### Films that contain iron, calculated work function, density of states near the Fermi level, mean nearest-neighbour distance and net spin moment per atom

The following values of work function, density of states near the Fermi level, mean nearest-neighbour distance and net spin moment per atom were calculated for 14 films that contain iron with PBEsol, using VASP.

```
crystal        crystal structure                     film  work function (eV)  DOS within 0.2 eV of the Fermi level (states/eV per atom)  mean nearest-neighbour distance (Å)  net moment per atom (μB)
FeNi4(100)                  C2/m                   10.7 Å                4.95                                                        1.3                                 2.41                       1.0
Fe3Pt(111)                     –  11 Å, Fe at the surface                5.04                                                        1.2                                 2.58                       2.1
MnFeCo(100)                 I4mm                    7.0 Å                4.03                                                        1.2                                 2.38                       2.2
Fe2Ni3Pt(110)             P4/mmm                    3.6 Å                4.99                                                        1.1                                 2.40                       1.4
MnFeRh2(110)                   –   8 Å, Fe at the surface                4.91                                                        1.1                                 2.53                       1.9
FeW3(110)                  Fm-3m                    6.5 Å                4.88                                                        1.0                                 2.60                       0.4
FePt(101)                 P4/mmm                    8.7 Å                5.14                                                        0.9                                 2.61                       1.7
Fe3Ni2(001)                 Immm                   13.1 Å                4.56                                                        0.9                                 2.41                       1.8
AlFe3(110)                 Fm-3m                    8.0 Å                4.82                                                        0.9                                 2.41                       1.6
FeRh(110)              CsCl type                    8.4 Å                4.95                                                        0.9                                 2.53                       2.1
FeCo2Ge(110)             Heusler                    4.0 Å                4.73                                                        0.9                                 2.35                       1.3
CrFeAs2(010)              Pmc2_1                    6.0 Å                3.90                                                        0.8                                 2.30                       0.6
MgFeCoO3(001)                  –  13 Å, Co at the surface                4.07                                                        0.7                                 2.10                       1.1
Fe2MoB4(001)                Immm                   12.5 Å                4.69                                                        0.5                                 1.94                       0.3
```

- FePt(101) shows the largest work function, 5.14 eV, while CrFeAs2(010) shows the smallest work function, 3.90 eV.
- Crystals with a larger work function tend to have a larger mean nearest-neighbour distance.
- The tendency does not hold for Fe2Ni3Pt(110) and FeW3(110). Although Fe2Ni3Pt(110) has the larger work function, 4.99 eV compared with 4.88 eV, its mean nearest-neighbour distance of 2.40 Å is smaller than the 2.60 Å of FeW3(110).
- Likewise, Fe2MoB4(001) has a larger work function than MnFeCo(100) (4.69 eV and 4.03 eV, respectively), while the mean nearest-neighbour distance of Fe2MoB4(001) (1.94 Å) is smaller than that of MnFeCo(100) (2.38 Å).
- For the 3 crystals that contain cobalt, the mean work function is 4.28 eV. For the remaining crystals it is 4.80 eV.